Point defects in crystals that contain antimony compared by outward shift of the neighbours, defect formation energy and maximum shift of a host atom

UPET calculations at the PET-MAD-S 1.6 level gave the outward shift of the neighbours, defect formation energy and maximum shift of a host atom of the 13 point defects in crystals that contain antimony listed here.

```
crystal,crystal structure,defect,mean outward shift of neighbours (Å),defect formation energy (eV),max. shift of a host atom (Å)
Al2Ga4Sb3P3,P-4m2,"Ga vacancy (site 2 of 2), cell of 23 atoms",-0.3,2.72,0.827
AlInSbAs,R3m,"Al vacancy, cell of 27 atoms",-0.1,0.95,0.532
Ga2SbAs,P-4m2,"Ga vacancy, cell of 31 atoms",-0.3,2.45,0.433
InSbTe3,–,"Te vacancy (next to 2 In and 1 Sb), sheet, cell of 19 atoms",0.2,1.19,0.279
PtSb,NiAs type,"Pt vacancy, cell of 31 atoms",0.0,-0.21,0.153
Cu8Sb3As,P4mm,"Sb vacancy (site 2 of 3), cell of 23 atoms",0.0,1.48,0.133
Ga5Sb3As2,R3m,"As-on-Sb antisite (site 1 of 3), cell of 30 atoms",-0.1,-0.42,0.131
Mg4AlSb,R-3m,"Sb-on-Mg antisite (10-fold site), cell of 24 atoms",0.0,0.55,0.124
Zr6ZnSb2,P-62m,"Zr vacancy (11-fold site), cell of 26 atoms",0.0,2.86,0.106
In4SbAs2P,Amm2,"Sb-on-In antisite (next to 2 As and 2 Sb), cell of 32 atoms",0.0,1.39,0.103
LaScSb,I4/mmm,"Sc-on-La antisite, cell of 30 atoms",-0.1,0.83,0.094
ThSb2,Cmme,"Sb vacancy (5-fold site), +1.5% biaxial strain in the (110) plane, cell of 23 atoms",0.1,2.50,0.093
BiSbTe2Se,–,"Sb-on-Bi antisite, sheet, cell of 35 atoms",0.0,0.31,0.078
```

There is no evident relation between defect formation energy and maximum shift of a host atom in these data. The defect formation energy is highest for the Zr vacancy in Zr6ZnSb2 (2.86 eV) and lowest for the As-on-Sb antisite in Ga5Sb3As2 (-0.42 eV). Each defect is neutral, and its energy assumes that atoms are exchanged with the pure elements.